## Calculated maximum atomic spin moment, maximum gap near the Fermi level and defect formation energy of hydrogen interstitials

The entries in the table are the maximum atomic spin moment, maximum gap near the Fermi level and defect formation energy of 8 hydrogen interstitials, computed with PBE in CP2K.

| crystal | crystal structure | defect | max. spin moment of an atom (μB) | max. gap near the Fermi level (eV) | defect formation energy (eV) |
|---|---|---|---|---|---|
| CaWO4 | I4_1/a | H interstitial, cell of 25 atoms | 0.882 | 3.33 | 1.981 |
| Al5GaN6 | R3 | H interstitial, cell of 49 atoms | 0.582 | 2.87 | 3.240 |
| NaHO | P2_1/m | H interstitial, cell of 25 atoms | 0.538 | 2.19 | 2.439 |
| VBi2AsO8 | I-4 | H interstitial, cell of 25 atoms | 1.049 | 1.61 | 0.521 |
| CrInH2O4 | Pm | H interstitial, cell of 33 atoms | 3.417 | 1.35 | 1.581 |
| CrF3 | R-3c | H interstitial, cell of 33 atoms | 3.215 | 1.12 | 1.179 |
| VF2 | P4_2/mnm | H interstitial, cell of 25 atoms | 3.057 | 0.59 | 1.194 |
| WO3 | ReO3 type | H interstitial, cell of 33 atoms | 0.953 | 0.24 | 2.443 |

On the whole, the maximum atomic spin moment is smaller where the defect formation energy is higher. An exception is found in the H interstitial in CrInH2O4 and the H interstitial in VBi2AsO8, where the crystal with the higher defect formation energy, the H interstitial in CrInH2O4 (1.581 eV against 0.521 eV), has the larger maximum atomic spin moment, 3.417 μB against 1.049 μB. Of the crystals listed, the H interstitial in Al5GaN6 has the highest defect formation energy, 3.240 eV, and the H interstitial in VBi2AsO8 the lowest, 0.521 eV.